Calculated elastic constant C11, transverse speed of sound and maximum zone-centre phonon frequency without LO shift for crystals of space group R-3m

The following table gives elastic constant C11, transverse speed of sound and maximum zone-centre phonon frequency without LO shift for 13 crystals of space group R-3m, as calculated by MACE at the MACE-MPA-0 level. Mean atomic masses are obtained from the formulas and are independent of the calculations.

| crystal | C11 (GPa) | transverse speed of sound (km/s) | mean atomic mass (u) | max. phonon at Γ, no LO shift (cm⁻¹) |
|---|---|---|---|---|
| TlCd3 | 28 | 0.60 | 135.40 | 111 |
| Hf5As4C | 249 | 2.58 | 120.41 | 375 |
| LuYCu6 | 150 | 1.90 | 80.64 | 208 |
| Hf3Nb2C5 | 541 | 4.23 | 78.13 | 687 |
| Nb2BO | 350 | 3.31 | 53.16 | 507 |
| CdNiO2 | 277 | 3.31 | 50.78 | 501 |
| Ni3PtSi8 | 190 | 2.48 | 49.65 | 333 |
| Zr3HfO8 | 348 | 3.50 | 48.35 | 648 |
| YSc2In2N5 | 336 | 3.88 | 47.85 | 530 |
| Zr4HfO10 | 346 | 3.53 | 46.89 | 631 |
| Nb2V2MoC5 | 538 | 4.80 | 44.37 | 629 |
| RbLi6BiO6 | 160 | 3.44 | 30.86 | 563 |
| Sc4VN5 | 420 | 5.71 | 30.08 | 635 |

The data show a general tendency for maximum zone-centre phonon frequency without LO shift to increase as transverse speed of sound increases. Nb2V2MoC5 and Zr3HfO8 do not follow this tendency. The transverse speed of sound of Nb2V2MoC5 is higher (4.80 km/s vs. 3.50 km/s), yet its maximum zone-centre phonon frequency without LO shift is lower than that of Zr3HfO8 (629 cm⁻¹ vs. 648 cm⁻¹). A further exception is Sc4VN5, which has the higher transverse speed of sound (5.71 km/s against 4.23 km/s for Hf3Nb2C5), yet its maximum zone-centre phonon frequency without LO shift is lower than that of Hf3Nb2C5 (635 cm⁻¹ against 687 cm⁻¹). Among the crystals listed, maximum zone-centre phonon frequency without LO shift is highest for Hf3Nb2C5 and lowest for TlCd3, with 687 cm⁻¹ and 111 cm⁻¹ respectively.